The table lists volume per atom and formation energy for 7 crystals that contain lithium, calculated with SevenNet-0+D3(BJ) in SevenNet 0.13.0.

```json
[
  {"crystal": "Li2GePbSe4 (I-4)", "volume per atom (Å³)": 26.63, "formation energy (eV/atom)": -0.68},
  {"crystal": "KLiTaNbS6 (R3)", "volume per atom (Å³)": 21.54, "formation energy (eV/atom)": -1.04},
  {"crystal": "Li4SiGe3O10 (P1)", "volume per atom (Å³)": 12.34, "formation energy (eV/atom)": -2.13},
  {"crystal": "Li2AgF3 (C2/m)", "volume per atom (Å³)": 10.71, "formation energy (eV/atom)": -2.23},
  {"crystal": "LiLuF4 (I4_1/a)", "volume per atom (Å³)": 11.45, "formation energy (eV/atom)": -3.81},
  {"crystal": "LiInF4 (Pbcn)", "volume per atom (Å³)": 11.95, "formation energy (eV/atom)": -2.69},
  {"crystal": "Li4GeS2O2 (Cmcm)", "volume per atom (Å³)": 13.81, "formation energy (eV/atom)": -1.54}
]
```

A larger volume per atom is mostly found in crystals whose formation energy is higher. Compare Li2AgF3 and LiLuF4: the formation energy is higher for Li2AgF3 (-2.23 eV/atom, against -3.81 eV/atom), but the volume per atom is smaller (10.71 Å³, against 11.45 Å³). 3 crystals here contain fluorine. Their formation energy averages -2.91 eV/atom, against -1.35 eV/atom for the others.